Here we collect 10 crystals of space group R-3 together with their mean nearest-neighbour distance, minimum direct gap and density. Every value was calculated with r2SCAN+rVV10, using the unnamed plane-wave code.

| crystal | mean nearest-neighbour distance (Å) | minimum direct gap (eV) | density (g/cm³) |
|---|---|---|---|
| CaPbO3 | 2.1761 | 2.24 | 6.86 |
| TaNbAg2O6 | 2.0708 | 1.95 | 8.10 |
| CdSnO3 | 2.0813 | 1.90 | 7.20 |
| MgSiO3 | 1.8070 | 7.23 | 3.83 |
| La2O3 | 2.3757 | 4.16 | 5.80 |
| MgSnO3 | 2.0334 | 3.73 | 5.67 |
| MgGeO3 | 1.8904 | 5.02 | 5.00 |
| MgNiO3 | 1.8810 | 1.75 | 4.72 |
| ZnGeO3 | 1.8915 | 3.39 | 6.32 |
| LiNbO3 | 1.9315 | 4.41 | 4.48 |

The density ranges from 3.83 g/cm³ for MgSiO3 up to 8.10 g/cm³ for TaNbAg2O6. There is a tendency for the density and the mean nearest-neighbour distance to rise together: crystals with a higher density usually have a larger mean nearest-neighbour distance. One exception: TaNbAg2O6 has a higher density than La2O3 (8.10 g/cm³ against 5.80 g/cm³), while its mean nearest-neighbour distance is smaller (2.0708 Å against 2.3757 Å). MgGeO3 and LiNbO3 also go against the tendency. Although MgGeO3 has the higher density (5.00 g/cm³ compared with 4.48 g/cm³), its mean nearest-neighbour distance (1.8904 Å) is smaller than that of LiNbO3 (1.9315 Å). Of the crystals in the table, 4 contain magnesium. Their mean density is 4.80 g/cm³, while that of the others is 6.46 g/cm³.